# Point defects in crystals that contain tin: outward shift of the neighbours and maximum shift of a host atom

Calculations with GFN1-xTB in tblite 0.8.0 provided the outward shift of the neighbours and maximum shift of a host atom for the 11 point defects in crystals that contain tin in the following table.

| crystal | crystal structure | defect | mean outward shift of neighbours (Å) | max. shift of a host atom (Å) |
|---|---|---|---|---|
| Si4GeSn3 | P3m1 | Si vacancy (site 3 of 4), cell of 31 atoms | -0.484 | 1.607 |
| SiSn7 | P-43m | Si vacancy, cell of 31 atoms | -0.706 | 0.706 |
| SiGe2Sn | Pm | Sn vacancy (site 1 of 3), cell of 23 atoms | -0.333 | 0.598 |
| Si3Sn | R3 | Si-on-Sn antisite (site 3 of 3), cell of 24 atoms | -0.178 | 0.243 |
| Si5SnC6 | P3m1 | Si-on-Sn antisite, cell of 48 atoms | -0.193 | 0.240 |
| Si11Ge2Sn3 | R3m | Sn-on-Si antisite (site 11 of 11), cell of 48 atoms | 0.186 | 0.204 |
| Si3Ge4Sn | Amm2 | Si-on-Sn antisite, −2% biaxial strain in the (001) plane, cell of 32 atoms | -0.175 | 0.186 |
| Si2GeSn | P-4m2 | Ge-on-Sn antisite, cell of 32 atoms | -0.155 | 0.156 |
| Si2Ge5Sn | P3m1 | Sn-on-Ge antisite (next to 4 Si), cell of 32 atoms | 0.141 | 0.152 |
| Si5GeSn2 | Pmm2 | Ge-on-Si antisite (next to 1 Ge, 2 Si and 1 Sn), cell of 32 atoms | 0.050 | 0.057 |
| Si2Ge3Sn | P3m1 | Si-on-Ge antisite (next to 3 Si and 1 Sn), cell of 24 atoms | -0.038 | 0.042 |

In general, a larger outward shift of the neighbours goes with a smaller maximum shift of a host atom in this table, though not in every case. Compared with the Si-on-Ge antisite in Si2Ge3Sn, the Sn-on-Si antisite in Si11Ge2Sn3 has the larger outward shift of the neighbours (0.186 Å against -0.038 Å), but its maximum shift of a host atom, 0.204 Å, is larger than the 0.042 Å of the Si-on-Ge antisite in Si2Ge3Sn. Taking only the 8 crystals that contain germanium, the mean outward shift of the neighbours comes to -0.101 Å. The remaining crystals give -0.359 Å. Among these crystals, the largest outward shift of the neighbours belongs to the Sn-on-Si antisite in Si11Ge2Sn3, at 0.186 Å, and the smallest to the Si vacancy in SiSn7, at -0.706 Å.